Using the unnamed code with r2SCANh, we calculated the band gaps of 12 crystals of two elements, and the results are collected in the table. The mean atomic mass needs no calculation beyond the formula itself.

```
crystal     structure  band gap (eV)  mean atomic mass (u)
BeSe      zinc blende            3.6                    44
SrO       zinc blende            3.6                    52
PbSe        rock salt            1.0                   143
CdSe      zinc blende            1.6                    96
InN       zinc blende            0.4                    64
Li2Se    antifluorite            4.0                    31
NaCl        rock salt            6.7                    29
GaP       zinc blende            2.3                    50
PbSe      zinc blende            1.2                   143
MgS          wurtzite            4.7                    28
BAs       zinc blende            1.9                    43
TlCl        CsCl type            3.0                   120
```

Across the table, mean atomic mass mostly falls as band gap increases, so a larger band gap tends to mean a lower mean atomic mass. Consider SrO and BAs. Although the band gap of SrO is larger (3.6 eV against 1.9 eV), its mean atomic mass is higher: 52 u against 43 u. Crystals that have the zinc-blende structure, 7 in all, reach a mean band gap of 2.1 eV. The remaining ones come to 3.9 eV. At 6.7 eV, the band gap of NaCl is the largest listed. InN sits at the other end with 0.4 eV.